## Calculated band gap, mean nearest-neighbour distance, ionisation energy and electron affinity of films that contain phosphorus

We computed the band gap, mean nearest-neighbour distance, ionisation energy and electron affinity of 7 films that contain phosphorus at the r2SCAN level in the unnamed plane-wave code, and the table gathers the values.

| crystal | crystal structure | film | band gap (eV) | mean nearest-neighbour distance (Å) | ionisation energy (eV) | electron affinity (eV) |
|---|---|---|---|---|---|---|
| Al2GaIn2P5(11-20) | R3m | 4.0 Å | 2.4 | 2.3313 | 6.0 | 3.589 |
| Al2Ga3SbP4(11-20) | R3m | 3.9 Å | 2.1 | 2.3177 | 5.8 | 3.619 |
| GaIn3P4(010) | Cm | 4.1 Å | 2.1 | 2.3953 | 5.7 | 3.537 |
| In5P3N2(11-20) | R3m | 3.9 Å | 1.8 | 2.2363 | 5.6 | 3.775 |
| GaP(10-10) | wurtzite | 13.3 Å | 1.6 | 2.3232 | 5.4 | 3.840 |
| SrCaCu2P2(11-20) | P-3m1 | 6.0 Å | 0.7 | 2.4786 | 3.9 | 3.221 |
| La5As4P(010) | Immm | 6.1 Å | 0.4 | 2.9593 | 3.7 | 3.370 |

The ionisation energy and the band gap largely go together in this set: a higher ionisation energy usually comes with a larger band gap. Splitting the table, we find a mean band gap of 2.0 eV for the 4 crystals that contain gallium and of 1.0 eV for all others. Looking at the band gap, the largest value belongs to Al2GaIn2P5(11-20) (2.4 eV) and the smallest to La5As4P(010) (0.4 eV).